For 9 crystals of space group C2/m we calculated the minimum direct gaps with GLLB-SC, using GPAW. The results are collected in the table below. The geometries were taken from earlier relaxations performed with PBEsol. Mean atomic masses were computed from the chemical formulae and do not depend on the calculations.

```
crystal	minimum direct gap (eV)	mean atomic mass (u)
CdSn2PbS4	1.3	85.7
Zn3As2S2Cl8	4.1	46.2
Rb2CaHfSe4	2.2	88.2
Ga2O3	4.6	37.5
Sc3AlN4	2.6	27.2
KCu3S2	1.8	49.0
Zn3CdF8	6.3	38.4
In2O3	2.8	55.5
Al2O3	8.2	20.4
```

Al2O3 shows the largest minimum direct gap (8.2 eV) and CdSn2PbS4 the smallest (1.3 eV). Crystals with a higher mean atomic mass generally have a smaller minimum direct gap. Zn3As2S2Cl8 and Sc3AlN4 depart from this pattern: with 46.2 u against 27.2 u, Zn3As2S2Cl8 has the higher mean atomic mass, yet its minimum direct gap of 4.1 eV is larger than the 2.6 eV found for Sc3AlN4. Crystals that contain oxygen, of which there are 3, show a mean minimum direct gap of 5.2 eV, against 3.0 eV for the rest of the table. The minimum direct gap diminishes with each step down the group in the series Al2O3 8.2 eV, Ga2O3 4.6 eV, In2O3 2.8 eV, in which all other elements are kept the same.